# The volume per atom, Drude plasma energy, product of resistivity and mean free path and formation energy of crystals that contain silver

Using VASP 6.6.1 at the PBEsol level, we obtain the volume per atom, Drude plasma energy, product of resistivity and mean free path and formation energy for 10 crystals that contain silver. The table below summarizes them.

\begin{tabular}{lrrrr}
\hline
crystal & volume per atom (Å³) & Drude plasma energy (eV) & resistivity × mean free path (×10⁻¹⁶ Ω m²) & formation energy (eV/atom) \\
\hline
In5Ag (P4/mmm) & 23.64 & 9.3 & 7.9 & 0.00 \\
AlAg3 (Fm-3m) & 16.26 & 8.9 & 8.6 & -0.07 \\
MgAg (CsCl type) & 17.69 & 8.5 & 9.1 & -0.25 \\
Cu2AgPt (R-3m) & 13.74 & 7.3 & 8.5 & -0.02 \\
AgSb (P3m1) & 21.78 & 7.2 & 10.9 & 0.15 \\
InAgAuSn (P3m1) & 22.08 & 7.1 & 11.3 & -0.14 \\
Al2CoAg (P4/mmm) & 13.61 & 5.9 & 12.0 & -0.36 \\
AgW (Cmme) & 16.15 & 5.7 & 10.6 & 0.32 \\
MgAg3C (Pm-3m) & 15.69 & 5.3 & 17.6 & 0.52 \\
In2Ni3Ag (P-6m2) & 16.32 & 4.2 & 13.3 & -0.05 \\
\hline
\end{tabular}

On the whole, the product of resistivity and mean free path falls as the Drude plasma energy rises, although the trend admits exceptions. Compare InAgAuSn with AgW. The Drude plasma energy of InAgAuSn is higher (7.1 eV against 5.7 eV), while its product of resistivity and mean free path is larger (11.3 ×10⁻¹⁶ Ω m² against 10.6 ×10⁻¹⁶ Ω m²).